Listed below are the formation energy, mean nearest-neighbour distance and density of 15 crystals of three elements, as calculated with MACE-MPA-0 in MACE.

| crystal | structure | formation energy (eV/atom) | mean nearest-neighbour distance (Å) | density (g/cm³) |
|---|---|---|---|---|
| LiAlO2 | P6_3/mmc | −2.619 | 1.814 | 2.72 |
| CaSb2O6 | P-31m | −2.089 | 2.064 | 5.04 |
| AlBiS3 | R3c | −0.603 | 2.467 | 5.05 |
| Cs2HgO2 | I4/mmm | −1.136 | 2.365 | 5.63 |
| Ge2SiN4 | spinel | −0.262 | 1.863 | 5.67 |
| HfSi2C3 | P3m1 | −0.023 | 1.948 | 6.03 |
| Cd3PbS4 | Pm-3m | −0.476 | 2.816 | 6.25 |
| AlMo4Se8 | F-43m | −0.640 | 2.461 | 6.39 |
| NbWSi4 | C2/m | −0.419 | 2.639 | 7.69 |
| InNi2As | Pmn2_1 | −0.223 | 2.450 | 8.23 |
| InCo4Ge3 | R3 | −0.074 | 2.409 | 8.85 |
| SnPb3O6 | R-3 | −1.303 | 2.211 | 9.22 |
| Fe5CuRh4 | P4/m | 0.013 | 2.574 | 9.30 |
| W2Si3Ge | P4mm | −0.245 | 2.607 | 10.45 |
| Ta2VMn | P2/m | 0.036 | 2.631 | 12.66 |

Crystals with a higher density tend to have a higher formation energy as well. Counter to the trend, SnPb3O6 shows a formation energy of −1.303 eV/atom, which is lower than the −0.262 eV/atom found for Ge2SiN4, even though SnPb3O6 has the higher density (9.22 g/cm³ against 5.67 g/cm³).